Crystals of space group P6_3/mmc: volume per atom, maximum zone-centre phonon frequency without LO shift, density and minimum optical phonon frequency

Calculated volume per atom, maximum zone-centre phonon frequency without LO shift, density and minimum optical phonon frequency are given for 7 crystals of space group P6_3/mmc, using MACE-MPA-0 as implemented in MACE.

```
crystal  volume per atom (Å³)  max. phonon at Γ, no LO shift (cm⁻¹)  density (g/cm³)  min. optical phonon at Γ (cm⁻¹)
MnBeN2                  7.308                                637.88              5.2                           -220.7
WMoN2                   9.919                                604.37             12.9                             86.1
Cu3Sn                  14.501                                193.82              8.9                             77.0
SrGaSn                 28.444                                179.98              5.4                             35.6
KLiTe2                 36.289                                206.05              3.4                            -31.0
RbLiTe2                39.274                                198.81              3.7                            -32.1
CsLiTe2                42.445                                203.40              3.9                            -27.6
```

A higher minimum optical phonon frequency mostly goes with a higher density, though not in every case. An exception is KLiTe2, whose minimum optical phonon frequency of -31.0 cm⁻¹ exceeds that of MnBeN2 (-220.7 cm⁻¹), yet whose density (3.4 g/cm³) is lower than that of MnBeN2 (5.2 g/cm³). No monotonic trend in minimum optical phonon frequency appears in KLiTe2 -31.0 cm⁻¹, RbLiTe2 -32.1 cm⁻¹, CsLiTe2 -27.6 cm⁻¹.

Imaginary phonon frequencies appear in the table with a negative sign, and they mark the structure as not stable in this form.